This table holds calculated values, not measured ones: the mean nearest-neighbour distance and density of 11 crystals of space group P-3m1 that contain sulfur, obtained with PET-OMat-S in UPET. I did not calculate the mean atomic mass. It comes directly from the chemical formula.

```
crystal    mean nearest-neighbour distance (Å)  density (g/cm³)  mean atomic mass (u)
Cs2BaHfS4                               2.9859              4.7                  88.7
LiTiS2                                  2.5000              3.1                  29.7
Nb2BiSbS4                               2.5787              6.2                  80.6
Cs2BaZrS4                               3.0037              4.1                  77.8
Y2PTe2S                                 2.8128              5.6                  82.7
Ce2SO2                                  2.4846              6.2                  68.9
Zr4BS2N                                 2.4307              6.0                  56.7
NaCu4S4                                 2.3030              4.4                  45.0
Cs2BaTiS4                               2.9774              4.0                  72.4
Ag3Bi2PS6                               2.7340              6.4                  80.4
ScNb2AsS4                               2.5070              4.5                  54.2
```

As a tendency, the mean nearest-neighbour distance and the mean atomic mass rise together in this table. The tendency does not hold for Cs2BaZrS4 and Y2PTe2S. The mean nearest-neighbour distance of Cs2BaZrS4 is 3.0037 Å and that of Y2PTe2S is 2.8128 Å, but the mean atomic mass of Cs2BaZrS4, 77.8 u, is lower than the 82.7 u of Y2PTe2S. Another case I want to point out involves Cs2BaTiS4 and Nb2BiSbS4. I obtain a mean nearest-neighbour distance of 2.9774 Å for Cs2BaTiS4 and 2.5787 Å for Nb2BiSbS4, so Cs2BaTiS4 has the larger mean nearest-neighbour distance. The mean atomic mass of Cs2BaTiS4, however, is lower, with 72.4 u for Cs2BaTiS4 against 80.6 u for Nb2BiSbS4. Going down a group does not change the mean nearest-neighbour distance in one direction here: Cs2BaTiS4 2.9774 Å, Cs2BaZrS4 3.0037 Å, Cs2BaHfS4 2.9859 Å. I find almost the same mean nearest-neighbour distance for LiTiS2 and ScNb2AsS4, 2.5000 Å against 2.5070 Å, while the mean atomic mass differs clearly: 29.7 u against 54.2 u.